Calculated defect formation energy and outward shift of the neighbours for point defects in crystals that contain titanium

Using VASP with PBEsol, the defect formation energy and outward shift of the neighbours were calculated for 17 point defects in crystals that contain titanium. The table shows the results.

<table>
<tr><th>crystal</th><th>crystal structure</th><th>defect</th><th>defect formation energy (eV)</th><th>mean outward shift of neighbours (Å)</th></tr>
<tr><td>TiOsP</td><td>P-62m</td><td>P vacancy (next to 6 Os and 3 Ti), cell of 26 atoms</td><td>1.858</td><td>-0.14</td></tr>
<tr><td>Li2TiO3</td><td>Immm</td><td>Ti-on-Li antisite, cell of 30 atoms</td><td>-0.637</td><td>-0.07</td></tr>
<tr><td>Ti2ZnPd</td><td>P4/mmm</td><td>Zn-on-Ti antisite, +2% biaxial strain in the (001) plane, cell of 32 atoms</td><td>0.084</td><td>-0.02</td></tr>
<tr><td>Ti3TaAl8</td><td>Imm2</td><td>Ti vacancy (site 3 of 3), cell of 23 atoms</td><td>2.074</td><td>-0.02</td></tr>
<tr><td>TiAl2</td><td>Cmcm</td><td>Ti vacancy, cell of 35 atoms</td><td>2.195</td><td>-0.02</td></tr>
<tr><td>Hf3TiN4</td><td>Pm-3m</td><td>Ti-on-Hf antisite, cell of 32 atoms</td><td>0.161</td><td>-0.02</td></tr>
<tr><td>Ti3Sn</td><td>P6_3/mmc</td><td>Sn vacancy, cell of 23 atoms</td><td>4.160</td><td>-0.01</td></tr>
<tr><td>TiAlCo2</td><td>P4/mmm</td><td>Al-on-Ti antisite, cell of 32 atoms</td><td>-0.532</td><td>0.00</td></tr>
<tr><td>Ti5NbRu6</td><td>I4/mmm</td><td>Ti vacancy (site 1 of 3), cell of 23 atoms</td><td>3.622</td><td>0.01</td></tr>
<tr><td>CsTiF3</td><td>cubic perovskite</td><td>Cs vacancy, cell of 39 atoms</td><td>0.439</td><td>0.01</td></tr>
<tr><td>TiAl</td><td>WC type</td><td>Ti vacancy, cell of 35 atoms</td><td>1.857</td><td>0.03</td></tr>
<tr><td>Y2HfTiO7</td><td>Cm</td><td>O vacancy (site 2 of 5), cell of 32 atoms</td><td>6.427</td><td>0.04</td></tr>
<tr><td>TiTaSi4</td><td>Amm2</td><td>Ti-on-Si antisite (site 3 of 4), cell of 30 atoms</td><td>0.440</td><td>0.05</td></tr>
<tr><td>Ti2Pt2SiGe</td><td>R3m</td><td>Si vacancy, cell of 23 atoms</td><td>4.301</td><td>0.07</td></tr>
<tr><td>BaTiO3</td><td>cubic perovskite</td><td>Ti vacancy, cell of 34 atoms</td><td>14.326</td><td>0.21</td></tr>
<tr><td>ZrHf2TiO8</td><td>Cmmm</td><td>Hf vacancy, cell of 23 atoms</td><td>15.401</td><td>0.34</td></tr>
<tr><td>HfTi3O8</td><td>Cmmm</td><td>O vacancy (site 3 of 3), cell of 23 atoms</td><td>4.830</td><td>0.37</td></tr>
</table>

A higher defect formation energy mostly goes with a larger outward shift of the neighbours in this table. The P vacancy in TiOsP goes against this tendency. Its defect formation energy is higher than that of the Al-on-Ti antisite in TiAlCo2 (1.858 eV against -0.532 eV), yet its outward shift of the neighbours, -0.14 Å, is smaller than the 0.00 Å of the Al-on-Ti antisite in TiAlCo2. For the defect energies, atoms are taken from or given to the pure elements, and the defects carry no charge.